Table of outward shift of the neighbours and defect formation energy for point defects in crystals that contain boron

The values below were calculated, not measured. They cover outward shift of the neighbours and defect formation energy for 10 point defects in crystals that contain boron and were obtained with PET-OMat-S in UPET.

<table>
<tr><th>crystal</th><th>crystal structure</th><th>defect</th><th>mean outward shift of neighbours (Å)</th><th>defect formation energy (eV)</th></tr>
<tr><td>GaBP2</td><td>P3m1</td><td>P-on-Ga antisite, cell of 36 atoms</td><td>0.01</td><td>1.170</td></tr>
<tr><td>B2PN</td><td>Cm</td><td>N vacancy (site 1 of 3), cell of 23 atoms</td><td>0.26</td><td>4.690</td></tr>
<tr><td>VB2</td><td>P6/mmm</td><td>B vacancy, cell of 23 atoms</td><td>-0.04</td><td>1.262</td></tr>
<tr><td>TiNbB4</td><td>P6/mmm</td><td>Nb vacancy, cell of 53 atoms</td><td>-0.04</td><td>2.874</td></tr>
<tr><td>Co23B6</td><td>Fm-3m</td><td>B vacancy, cell of 28 atoms</td><td>-0.04</td><td>1.004</td></tr>
<tr><td>YB2C2</td><td>P4/mbm</td><td>C vacancy, cell of 39 atoms</td><td>0.06</td><td>3.339</td></tr>
<tr><td>Mo3B2</td><td>P4/mbm</td><td>Mo vacancy (6-fold site), cell of 29 atoms</td><td>-0.03</td><td>2.072</td></tr>
<tr><td>Sc2BC2</td><td>I4/mmm</td><td>Sc vacancy, cell of 24 atoms</td><td>0.14</td><td>4.397</td></tr>
<tr><td>BN</td><td>Cmc2_1</td><td>B vacancy, +1% biaxial strain in the (11-20) plane, cell of 31 atoms</td><td>0.15</td><td>5.608</td></tr>
<tr><td>Ni2B</td><td>I4/mcm</td><td>B vacancy, cell of 23 atoms</td><td>0.00</td><td>0.231</td></tr>
</table>

At the top of the range in defect formation energy stood the B vacancy in BN with 5.608 eV, and at the bottom the B vacancy in Ni2B with 0.231 eV. In most pairs of crystals, the one with the higher defect formation energy also had the larger outward shift of the neighbours. The comparison of the B vacancy in VB2 with the B vacancy in Ni2B ran the other way. With 1.262 eV against 0.231 eV, the B vacancy in VB2 had the higher defect formation energy, yet its outward shift of the neighbours of -0.04 Å was smaller than the 0.00 Å of the B vacancy in Ni2B. All defects were treated as neutral, with energies referred to atoms exchanged with the pure elements.